Values of density, Young's modulus and Grüneisen parameter in crystals of space group P-43m that contain sulfur

For 9 crystals of space group P-43m that contain sulfur I have put together the density, Young's modulus and Grüneisen parameter below. None of these numbers are measured. They come from PBEsol calculations run in VASP.

| crystal | density (g/cm³) | Young's modulus (GPa) | Grüneisen parameter at 300 K |
|---|---|---|---|
| Cd4Se3S | 5.457 | 42.73 | 0.4 |
| Mg3ZnS4 | 2.552 | 56.60 | 0.6 |
| BeHg3S4 | 6.955 | 61.87 | 0.6 |
| NbCu3S4 | 4.283 | 69.54 | 0.9 |
| MgZn3S4 | 3.615 | 73.86 | 0.7 |
| Zn4SO3 | 5.277 | 102.51 | 0.8 |
| Be3HgS4 | 4.424 | 103.62 | 0.9 |
| Zn3BeS4 | 3.873 | 104.48 | 0.8 |
| Be4Se3S | 3.907 | 138.03 | 0.8 |

There is a tendency for a higher Young's modulus to go with a larger Grüneisen parameter. It is a tendency, not a strict rule. Compare Zn3BeS4 with NbCu3S4: the Young's modulus is 104.48 GPa for Zn3BeS4 and 69.54 GPa for NbCu3S4, so Zn3BeS4 has the higher Young's modulus. Even so, its Grüneisen parameter of 0.8 is smaller than the 0.9 of NbCu3S4. Be4Se3S and Be3HgS4 go against the trend as well. The Young's modulus of Be4Se3S is higher (138.03 GPa compared with 103.62 GPa), but its Grüneisen parameter (0.8) is smaller than that of Be3HgS4 (0.9). Averaged over the 4 crystals that contain beryllium, the Young's modulus is 102.00 GPa. For the remaining crystals the mean is 69.05 GPa.